Using GPAW 26.7.0 at the HSE06@PBE level, we have calculated the band gaps of 19 crystals that contain lutetium. The results are collected in the table below. All structures had been optimised with PBEsol before the present calculations. The mean atomic mass is not a calculated quantity but follows directly from the chemical formula.

| crystal | structure | mean atomic mass (u) | band gap (eV) |
|---|---|---|---|
| Rb2LuYMg8Sb8 | C2/m | 80 | 0.814 |
| Lu2H2C | I-4m2 | 73 | 1.139 |
| Lu2CdSe4 | spinel | 111 | 1.477 |
| LuAgS2 | I4_1/amd | 87 | 1.735 |
| LiLu4AlS8 | F-43m | 71 | 2.210 |
| NaLuS2 | R-3m | 66 | 3.297 |
| Lu2S3 | R-3c | 89 | 3.517 |
| LuAgO2 | R-3m | 79 | 3.619 |
| Lu3AlO6 | Pm | 65 | 3.819 |
| LuSbO3 | R-3 | 69 | 4.106 |
| Lu2YAlO6 | R32 | 56 | 4.973 |
| LuNbSi2O8 | I-4m2 | 38 | 4.974 |
| LuGaO3 | R3c | 59 | 5.355 |
| LaLuTa2O8 | C2 | 67 | 5.865 |
| LaLuO3 | R-3c | 72 | 6.288 |
| CsLuCl4 | R-3m | 75 | 6.342 |
| LuAlO3 | Imma | 50 | 6.407 |
| LuYAl2O6 | R32 | 41 | 7.319 |
| LuF3 | ReO3 type | 58 | 9.227 |

On the whole, the data show an inverse tendency, with a lower mean atomic mass mostly found alongside a larger band gap. CsLuCl4 and Lu3AlO6 run counter to this tendency. The band gap of CsLuCl4 (6.342 eV) exceeds that of Lu3AlO6 (3.819 eV), whereas the mean atomic mass of CsLuCl4 (75 u) is higher than that of Lu3AlO6 (65 u).

Likewise, Lu2S3 exceeds Lu2H2C in band gap, with a larger value of 3.517 eV against 1.139 eV, whilst its mean atomic mass of 89 u is higher than the 73 u obtained for Lu2H2C. Of the crystals considered, LuF3 has the largest band gap, at 9.227 eV, whereas Rb2LuYMg8Sb8 has the smallest, at 0.814 eV. A mean band gap of 2.690 eV is obtained for the 4 crystals that contain sulfur, as opposed to 4.782 eV for the rest of the set.